Point defects in crystals that contain aluminium: maximum atomic spin moment and density of states near the Fermi level

This table covers 16 point defects in crystals that contain aluminium. It shows maximum atomic spin moment and density of states near the Fermi level. Each value is an r2SCAN result from the unnamed code.

| crystal | crystal structure | defect | max. spin moment of an atom (μB) | DOS within 0.4 eV of the Fermi level (states/eV per atom) |
|---|---|---|---|---|
| Mn3Al10 | P6_3/mmc | Si-doped, cell of 26 atoms | 2.1 | 0.39 |
| AlFe3 | Fm-3m | Cu-doped, cell of 32 atoms | 2.7 | 0.74 |
| MnAl | P4/mmm | Ga-doped, cell of 32 atoms | 2.8 | 0.52 |
| TiAlCu2 | Heusler | V-doped, cell of 32 atoms | 2.1 | 0.43 |
| NbAlCo2 | Heusler | Ni-doped, cell of 32 atoms | 1.3 | 0.21 |
| ThAl8Fe4 | I4/mmm | Al vacancy (14-fold site), cell of 25 atoms | 2.2 | 0.56 |
| Al3FeCo4 | Im-3m | Mo-doped, cell of 32 atoms | 2.9 | 0.33 |
| Al | fcc | Fe-doped, cell of 36 atoms | 2.4 | 0.38 |
| Al2CuO4 | spinel | Fe-doped, cell of 28 atoms | 3.9 | 0.27 |
| Al4CuRu | P4/nmm | Mn-doped, cell of 24 atoms | 3.3 | 0.43 |
| TaAlCo2 | Heusler | far pair of Ir dopants, cell of 32 atoms | 1.3 | 0.19 |
| AlCoCuRu | I-4m2 | Ga-doped, cell of 32 atoms | 1.8 | 0.60 |
| Sc9Al3O2 | P-3m1 | 16.7% Co | 1.9 | 0.71 |
| MnAlGe | P4/nmm | 25% Sn | 2.7 | 0.40 |
| AlFeCo2 | Heusler | Ga-doped, cell of 32 atoms | 3.0 | 0.39 |
| Al2NiCu | Cm | 25% Fe | 1.9 | 0.30 |

Maximum atomic spin moment and density of states near the Fermi level do not follow each other in any clear way in this set.